**Comparison of band gaps across crystals of space group P6_3/mmc that contain oxygen**

For 6 crystals of space group P6_3/mmc that contain oxygen, the band gaps were calculated with SCAN, using GPAW 26.7.0, and the results are collected in the following table. All structures used here had been relaxed beforehand, with PBEsol. It should be kept in mind that the mean atomic mass depends only on the formula and is not a computed result.

| crystal | band gap (eV) | mean atomic mass (u) |
|---|---|---|
| InCuO2 | 0.62 | 52.6 |
| AlAuO2 | 0.88 | 64.0 |
| GaCuO2 | 1.21 | 41.3 |
| AlAgO2 | 1.92 | 41.7 |
| AlCuO2 | 2.26 | 30.6 |
| LiAlO2 | 4.47 | 16.5 |

The band gap and the mean atomic mass are seen to move in opposite directions in most cases, so that crystals with a larger band gap tend to show a lower mean atomic mass. If AlAuO2 is compared with InCuO2, the tendency is seen to be reversed. The band gap of AlAuO2 (0.88 eV) is larger than that of InCuO2 (0.62 eV), whereas its mean atomic mass (64.0 u) is higher than that of InCuO2 (52.6 u). Of the crystals listed, LiAlO2 has the largest band gap (4.47 eV), while InCuO2 has the smallest band gap (0.62 eV).